### Table of surface energy, density of states near the Fermi level and work function for films that contain lanthanum

This table covers 15 films that contain lanthanum. Its columns give the surface energy, density of states near the Fermi level and work function. The numbers come from PBEsol calculations run in VASP.

```
crystal          crystal structure    film  surface energy (J/m²)  DOS within 0.2 eV of the Fermi level (states/eV per atom)  work function (eV)
LaAu2(10-11)                P6/mmm   8.1 Å                    0.8                                                        0.8                 3.4
LaIn3(111)              Cu3Au type   8.2 Å                    0.9                                                        0.9                 3.6
La2Ni2I(11-20)               P-6m2   6.1 Å                    1.0                                                        1.0                 3.2
LaC2(100)                   I4/mmm   3.9 Å                    1.0                                                        0.3                 3.1
LaCuO3(11-20)                 R-3c   8.2 Å                    1.0                                                        0.5                 6.1
La2CuO4(100)                I4/mmm   9.9 Å                    1.1                                                        0.2                 4.3
LaAg2(110)                    Imma  10.0 Å                    1.1                                                        0.9                 3.3
LaY2(11-20)                  P-6m2   3.6 Å                    1.1                                                        2.6                 2.9
LaTiO3(001)                   Pnma  11.0 Å                    1.2                                                        0.4                 2.7
LaTiAl4(11-20)              P6/mmm   8.9 Å                    1.2                                                        0.7                 4.0
KLaNb2O6(100)                I-42m  11.3 Å                    1.3                                                        0.3                 3.0
LaCu2Si2(100)               I4/mmm   4.1 Å                    1.6                                                        0.4                 3.8
La3Ni2B2N3(100)             I4/mmm   7.4 Å                    1.6                                                        0.5                 2.7
LaMnRuSi2(100)               I-4m2   8.1 Å                    2.0                                                        0.6                 3.9
LaRu2Si2(100)               I4/mmm   4.2 Å                    2.2                                                        0.8                 4.2
```

Does the work function depend on the density of states near the Fermi level here? The table gives no clear sign of it. Take the 3 crystals that contain copper. Their work function averages 4.7 eV. The other crystals average 3.3 eV.